# Calculated density, formation energy and mean nearest-neighbour distance of crystals of space group Cmcm

Listed below are the density, formation energy and mean nearest-neighbour distance of 6 crystals of space group Cmcm. The numbers come from calculations with r2SCAN as the method and VASP as the code.

| crystal | density (g/cm³) | formation energy (eV/atom) | mean nearest-neighbour distance (Å) |
|---|---|---|---|
| Al2SiO5 | 3.657 | −3.15 | 1.7738 |
| K2SiO3 | 3.044 | −2.45 | 2.0410 |
| CrPO4 | 3.952 | −2.45 | 1.5992 |
| ThGa4Co | 8.947 | −0.48 | 2.5539 |
| YAg | 6.636 | −0.32 | 3.0208 |
| Ge3Pb | 6.481 | 0.15 | 2.5191 |

In the density column, the top value is found for ThGa4Co and the bottom value for K2SiO3, 8.947 g/cm³ and 3.044 g/cm³ respectively. As a rule, where the density is higher, the mean nearest-neighbour distance is larger too. The density of CrPO4 is higher than that of K2SiO3, 3.952 g/cm³ compared with 3.044 g/cm³, and still its mean nearest-neighbour distance is smaller: 1.5992 Å for CrPO4, 2.0410 Å for K2SiO3. The 3 crystals that contain oxygen have a mean density of 3.551 g/cm³, the others one of 7.355 g/cm³.